Calculated values of density of states near the Fermi level and defect formation energy are given below for 12 carbon interstitials. All calculations were performed with PBEsol in the unnamed code.

```
crystal      crystal structure                            defect  DOS within 0.4 eV of the Fermi level (states/eV per atom)  defect formation energy (eV)
WMoC2                     Pmm2  C interstitial, cell of 33 atoms                                                        0.2                           4.1
Ti4C3N                   Pm-3m  C interstitial, cell of 33 atoms                                                        0.3                           3.7
WP2                       C2/m  C interstitial, cell of 37 atoms                                                        0.3                           3.3
ZrN                  rock salt  C interstitial, cell of 33 atoms                                                        0.3                           4.3
Ta2BP                     R-3m  C interstitial, cell of 29 atoms                                                        0.3                           2.8
Al7Cu                     P2/m  C interstitial, cell of 33 atoms                                                        0.4                           1.4
Ta4Nb4CN3                 P3m1  C interstitial, cell of 49 atoms                                                        0.4                          −0.6
Li                         fcc  C interstitial, cell of 37 atoms                                                        0.5                           1.9
ThAl3                 P6_3/mmc  C interstitial, cell of 25 atoms                                                        0.5                           0.9
ZrTiH2                    Pmmm  C interstitial, cell of 33 atoms                                                        0.5                          −0.6
ZrTi3Mo4Si8                 C2  C interstitial, cell of 33 atoms                                                        0.6                           1.0
TiMo6                     C2/m  C interstitial, cell of 29 atoms                                                        0.6                           0.8
```

Crystals with a higher density of states near the Fermi level mostly have a lower defect formation energy. Not all crystals follow this pattern. For the C interstitial in ZrTi3Mo4Si8, the density of states near the Fermi level is 0.6 states/eV per atom and thus higher than the 0.4 states/eV per atom of the C interstitial in Ta4Nb4CN3, while the defect formation energy of the C interstitial in ZrTi3Mo4Si8 (1.0 eV) is higher than that of the C interstitial in Ta4Nb4CN3 (−0.6 eV). Defect energies are given for neutral defects, with atoms exchanged with the pure elements.